For 7 crystals of space group Imm2 that contain arsenic, we calculate the minimum optical phonon frequency, bulk modulus and estimated Vickers hardness with PET-MAD-S 1.6, running the calculations in UPET, and collect the results in the table below. The mean atomic mass is simple arithmetic on the formula, not an output of the calculations.

```
crystal,min. optical phonon at Γ (cm⁻¹),bulk modulus (GPa),estimated Vickers hardness (GPa),mean atomic mass (u)
Al3AsPN,116,101.20,9,33.5
Ga3AsPN,82,97.38,9,54.8
AlIn2AsN2,97,109.26,7,59.9
Ga3SbAsP,68,62.01,6,72.8
Al2Ga3Sb2As3,55,58.82,5,73.1
In3AsPN,52,78.71,5,77.4
Ga3Sb2As,65,53.39,5,87.9
```

Crystals with a higher bulk modulus mostly have a lower mean atomic mass. Compare AlIn2AsN2 with Al3AsPN. The bulk modulus is higher for AlIn2AsN2, 109.26 GPa against 101.20 GPa, and still the mean atomic mass of AlIn2AsN2 is higher: 59.9 u against 33.5 u. Each step down the group brings a smaller value of the bulk modulus: Al3AsPN 101.20 GPa, Ga3AsPN 97.38 GPa, In3AsPN 78.71 GPa.